**A table of density of states near the Fermi level and substitution energy for point defects in crystals that contain silver**

Using VASP with r2SCAN, the density of states near the Fermi level and substitution energy were calculated for 12 point defects in crystals that contain silver, and the table below gives the values.

| crystal | crystal structure | defect | DOS within 0.4 eV of the Fermi level (states/eV per atom) | substitution energy (eV) |
|---|---|---|---|---|
| TaAgS3 | Cmcm | Nb-doped, cell of 30 atoms | 0.04 | -0.02 |
| Ag5Pb2O6 | P-31m | C-doped, cell of 26 atoms | 0.17 | 4.98 |
| Ag3Au | I4/mmm | Cu-doped, cell of 32 atoms | 0.26 | 0.64 |
| AgAu3 | I4/mmm | Li-doped, cell of 32 atoms | 0.27 | -1.09 |
| CuAg | R-3m | Ir-doped, cell of 32 atoms | 0.29 | 0.51 |
| Na3In2Ag | Fd-3m | Zn-doped, cell of 24 atoms | 0.33 | 0.18 |
| In2Ag | I4/mcm | Au-doped, cell of 24 atoms | 0.37 | -0.50 |
| Ag3BiTe4 | C2/m | Sb-doped, cell of 24 atoms | 0.42 | 0.62 |
| AgInTe2 | R-3m | Hg-doped, cell of 28 atoms | 0.45 | 0.99 |
| TiAg | P4/nmm | Mn-doped, cell of 32 atoms | 0.54 | 0.56 |
| YMgAg | P-62m | Zr-doped, cell of 27 atoms | 0.80 | 1.01 |
| AgPt3 | Cu3Au type | Au-doped, cell of 32 atoms | 0.81 | 0.19 |

Of all the entries, Au-doped AgPt3 reaches the highest density of states near the Fermi level and Nb-doped TaAgS3 the lowest density of states near the Fermi level, at 0.81 states/eV per atom and 0.04 states/eV per atom respectively. Here, substitution energy and density of states near the Fermi level vary without any clear connection between them.